The table below lists the degree of spin polarisation near the Fermi level, maximum atomic spin moment and density of states near the Fermi level of 8 crystals of space group Pmmm, which we calculate with LDA in Quantum ESPRESSO 7.5. We take the structures from an earlier relaxation with PBE. The formula gives the mean atomic mass, so no calculation enters it.

```
crystal  degree of spin polarisation (%)  max. spin moment of an atom (μB)  mean atomic mass (u)  DOS within 0.2 eV of the Fermi level (states/eV per atom)
Ni3Pt                              72.14                             0.725                  92.8                                                        1.7
Ni3Pd                              80.77                             0.758                  70.6                                                        1.8
AlCo2Ni                            70.65                             1.118                  50.9                                                        1.3
Co2NiPt                            71.79                             1.831                  92.9                                                        1.2
Co2NiPd                            77.02                             1.861                  70.7                                                        1.2
Fe2CoAu                            55.87                             2.624                  91.9                                                        0.8
ZnFeNi2                            53.24                             2.693                  59.7                                                        0.7
MnZnNi2                             3.67                             3.226                  59.4                                                        0.5
```

Most crystals that have a larger maximum atomic spin moment show a lower density of states near the Fermi level. Compare Ni3Pd with Ni3Pt: Ni3Pd has the larger maximum atomic spin moment, 0.758 μB against 0.725 μB, while its density of states near the Fermi level of 1.8 states/eV per atom is higher than the 1.7 states/eV per atom of Ni3Pt. At the top of the range for density of states near the Fermi level stands Ni3Pd with 1.8 states/eV per atom. At the bottom stands MnZnNi2 with 0.5 states/eV per atom.